The entries in the table are the maximum zone-centre phonon frequency without LO shift and Young's modulus of 11 crystals of three elements, computed with SevenNet-l3i5 in SevenNet 0.13.0.

```
crystal   structure  max. phonon at Γ, no LO shift (cm⁻¹)  Young's modulus (GPa)
InBiF4         Cmmm                                419.98                  16.69
YAgF4          R-3m                                420.92                  52.14
Gd2TeSe        R-3m                                164.80                  58.63
Sr2NF         Fd-3m                                401.24                  80.76
Sc3In5N8       P222                                592.38                 117.75
ZrHf3N2        Amm2                                468.06                 155.21
NbGaO4         P2/c                                775.26                 167.71
Mg2Ge3O8     P6_3mc                                733.40                 178.83
WSiGe            Cm                                437.77                 238.41
NbAlO4       P2_1/c                                767.11                 301.31
MnMoB8         P2/m                                927.29                 310.24
```

There is a general tendency in the table for the maximum zone-centre phonon frequency without LO shift to be higher when the Young's modulus is higher. The trend does not hold for Gd2TeSe and InBiF4. With 58.63 GPa, Gd2TeSe has the higher Young's modulus (against 16.69 GPa for InBiF4), but its maximum zone-centre phonon frequency without LO shift is lower: 164.80 cm⁻¹ against 419.98 cm⁻¹.

The mean Young's modulus is 49.86 GPa for the 3 crystals that contain fluorine and 191.01 GPa for all other crystals in the table. The highest Young's modulus in the table belongs to MnMoB8 (310.24 GPa), the lowest to InBiF4 (16.69 GPa).